## Crystals of space group I4/m that contain oxygen compared by degree of spin polarisation near the Fermi level and maximum atomic spin moment

For 7 crystals of space group I4/m that contain oxygen, the degree of spin polarisation near the Fermi level and maximum atomic spin moment were calculated with r2SCAN, using the unnamed plane-wave code, and the results are collected in the following table. The geometries were not optimised in this step, having previously been relaxed with PBE. The mean atomic mass given in the table is not a result of the calculations but follows directly from the formula.

```
crystal    mean atomic mass (u)  degree of spin polarisation (%)  max. spin moment of an atom (μB)
Y2ScTiO6                  36.66                               86                              0.47
Sr2TiRuO6                 42.02                              100                              1.14
Lu2ScTiO6                 53.88                               87                              0.50
Ca2TiRuO6                 32.51                              100                              1.13
Sr2ZrRuO6                 46.35                              100                              1.15
TiRuPb2O6                 65.93                              100                              1.13
La2ScTiO6                 46.66                               93                              0.51
```

Crystals with a larger maximum atomic spin moment tend, on the whole, to have a higher degree of spin polarisation near the Fermi level as well. The maximum atomic spin moment is largest for Sr2ZrRuO6, at 1.15 μB, and smallest for Y2ScTiO6, at 0.47 μB. Of the crystals in the table, 4 contain ruthenium. Their mean maximum atomic spin moment is 1.14 μB, while that of the remaining crystals is 0.49 μB.